### A table of distance to the site's neighbours and change in volume per atom for selenium-doped crystals

Using PBEsol in GPAW, we calculated the distance to the site's neighbours and change in volume per atom of 9 selenium-doped crystals, and the results are listed below.

```
crystal  crystal structure                                                                defect  mean distance to neighbours (Å)  change in volume (%)
Ge3N4                Fd-3m                                            Se-doped, cell of 28 atoms                            2.394                  6.12
Al2PN                 P3m1                                            Se-doped, cell of 36 atoms                            2.409                  1.25
ZnS            zinc blende                                            Se-doped, cell of 32 atoms                            2.413                  0.92
MoP                WC type                                            Se-doped, cell of 36 atoms                            2.495                  0.79
Si                P6_3/mmc                                            Se-doped, cell of 36 atoms                            2.520                  0.60
LiCl                  Immm   Se-doped, +1.5% biaxial strain in the (110) plane, cell of 54 atoms                            2.632                 -0.07
KI                    Immm  Se-doped, −2.25% biaxial strain in the (110) plane, cell of 32 atoms                            3.399                 -0.09
CsI              rock salt                                            Se-doped, cell of 32 atoms                            3.728                 -0.92
BaI2                 P-62m                                            Se-doped, cell of 27 atoms                            3.230                 -1.00
```

On the whole, distance to the site's neighbours and change in volume per atom pull in opposite directions here: where the distance to the site's neighbours is larger, the change in volume per atom is usually smaller. Counterexample: Se-doped KI, distance to the site's neighbours 3.399 Å, change in volume per atom -0.09 %, against Se-doped BaI2, distance to the site's neighbours 3.230 Å, change in volume per atom -1.00 %. The distance to the site's neighbours is larger for Se-doped KI, the change in volume per atom larger. The distance to the site's neighbours of Se-doped Ge3N4 is 2.394 Å, almost the same as the 2.413 Å of Se-doped ZnS. Their change in volume per atom values are clearly apart, though, at 6.12 % and 0.92 %. The 3 crystals that contain iodine have a mean change in volume per atom of -0.67 %. The rest average 1.60 %. The table spans change in volume per atom values from -1.00 % for Se-doped BaI2 up to 6.12 % for Se-doped Ge3N4.